What follows is a table of electron affinity, band gap and surface energy for 13 films that contain chlorine, all of it calculated with r2SCAN in GPAW.

```
crystal           crystal structure    film  electron affinity (eV)  band gap (eV)  surface energy (J/m²)
BaClF(100)                   P4/nmm   8.7 Å                     0.7          5.877                   0.48
LiCl(110)                 rock salt   8.9 Å                     1.2          5.785                   0.41
K5Br2Cl3(100)                  C2/m  19.9 Å                     2.1          4.428                   0.35
SrCaPCl(110)                 P4/mmm  12.1 Å                     2.4          1.069                   0.33
Li2HCl(11-20)                  R-3m  11.6 Å                     1.5          4.231                   0.31
Cs3BrCl2(10-10)               P-3m1   8.6 Å                     1.2          4.189                   0.28
Cs2NaInCl6(110)               Fm-3m   7.4 Å                     3.3          3.883                   0.23
AgCl(001)                 rock salt  10.9 Å                     4.2          1.616                   0.22
CsCl(110)                 CsCl type   8.4 Å                     0.6          5.072                   0.19
Rb2CuBr2Cl2(001)               Cmce  10.7 Å                     5.5          0.814                   0.16
CsCrCl3(100)                   C2/m   6.2 Å                     2.6          0.896                   0.14
CsICl2(10-10)                  R-3m   5.4 Å                     3.7          2.367                   0.11
CsGeCl3(11-20)                  R3m   7.7 Å                     2.5          3.563                   0.08
```

As a rule of thumb, the electron affinity and the band gap pull in opposite directions here: where the electron affinity is larger, the band gap tends to be smaller. The tendency does not hold for Cs2NaInCl6(110) compared with SrCaPCl(110). Although the electron affinity of Cs2NaInCl6(110) is larger (3.3 eV against 2.4 eV), its band gap, 3.883 eV, is larger than the 1.069 eV of SrCaPCl(110). A second exception involves K5Br2Cl3(100) and Cs3BrCl2(10-10): K5Br2Cl3(100) has the larger electron affinity (2.1 eV against 1.2 eV), yet its band gap of 4.428 eV is larger than the 4.189 eV of Cs3BrCl2(10-10). The electron affinities range from 0.6 eV for CsCl(110) up to 5.5 eV for Rb2CuBr2Cl2(001).